## Density and volume per atom of crystals that contain platinum

Using UPET at the PET-MAD-S 1.6 level, we have calculated the density and volume per atom of 12 crystals that contain platinum, and the table below sets them side by side. We should add that the mean atomic mass does not come from the calculations, since it is fixed by the chemical formula alone.

| crystal | structure | density (g/cm³) | mean atomic mass (u) | volume per atom (Å³) |
|---|---|---|---|---|
| Na2PtCl6 | Fm-3m | 3.4 | 50 | 24.35 |
| Zr2NiPtSi4 | Cmc2_1 | 7.2 | 69 | 15.78 |
| Ca2ZnPt | Amm2 | 5.8 | 85 | 24.33 |
| NiPtGe2 | Pmc2_1 | 11.2 | 100 | 14.85 |
| PtSi | Pnma | 12.2 | 112 | 15.16 |
| Ga3Pt2 | P-3m1 | 12.1 | 120 | 16.39 |
| Rb2PtI6 | Fm-3m | 5.1 | 125 | 40.47 |
| AgPtRu2 | P3m1 | 14.1 | 126 | 14.85 |
| Pt3Ru7 | Amm2 | 15.3 | 129 | 14.02 |
| PtRh | R-3m | 17.0 | 149 | 14.56 |
| LaInPt | P-62m | 10.4 | 150 | 23.89 |
| Pt3Ge | C2/m | 17.6 | 164 | 15.51 |

In most cases, a crystal with a higher density has a smaller volume per atom, though this should be read as a tendency rather than a strict rule. The tendency does not hold for Pt3Ge and NiPtGe2. With a higher density (17.6 g/cm³ against 11.2 g/cm³), Pt3Ge still has a larger volume per atom (15.51 Å³ against 14.85 Å³). Although Pt3Ge has the larger volume per atom, it is the denser of the two, because its atoms are heavier on average: 164 u against 100 u for NiPtGe2. Since density is the mean atomic mass divided by the volume per atom, this difference in mass accounts for the result. The volume per atom ranges from 14.02 Å³ for Pt3Ru7 up to 40.47 Å³ for Rb2PtI6.